A computational survey of longitudinal speed of sound, basal-plane Drude plasma energy and electron mean free path at 300 K in crystals of space group I4/mmm that contain copper

This table collects PBEsol results for the longitudinal speed of sound, basal-plane Drude plasma energy and electron mean free path at 300 K of 12 crystals of space group I4/mmm that contain copper. I performed the calculations with the unnamed code.

| crystal | longitudinal speed of sound (km/s) | basal-plane Drude plasma energy (eV) | electron mean free path at 300 K (nm) |
|---|---|---|---|
| NiCu2Ag | 4.898 | 5.608 | 37 |
| InCuPd2 | 4.645 | 6.000 | 34 |
| InNi2Cu | 5.066 | 5.119 | 23 |
| ZrCu2Si2 | 6.318 | 3.176 | 13 |
| NiCu2Pt | 4.750 | 6.216 | 13 |
| HfCu2Si2 | 5.409 | 3.624 | 11 |
| CuPd3 | 4.853 | 5.436 | 10 |
| Cu2Ir | 4.810 | 7.580 | 8 |
| Nb3Cu2 | 5.443 | 5.346 | 6 |
| Ta3Cu2 | 4.498 | 5.371 | 6 |
| Ti2GaCu | 5.425 | 5.269 | 4 |
| V3Cu2 | 6.185 | 4.488 | 4 |

Crystals with a higher longitudinal speed of sound tend to have a lower basal-plane Drude plasma energy. An exception is found for Cu2Ir and Ta3Cu2: the longitudinal speed of sound of Cu2Ir is higher (4.810 km/s against 4.498 km/s), yet its basal-plane Drude plasma energy is higher (7.580 eV against 5.371 eV). Nb3Cu2 and InNi2Cu form a further counterexample. Here Nb3Cu2 has the higher longitudinal speed of sound, 5.443 km/s compared with 5.066 km/s for InNi2Cu, whereas its basal-plane Drude plasma energy, 5.346 eV, is higher than the 5.119 eV found for InNi2Cu. At the upper end of the basal-plane Drude plasma energy values lies Cu2Ir with 7.580 eV. At the lower end lies ZrCu2Si2 with 3.176 eV.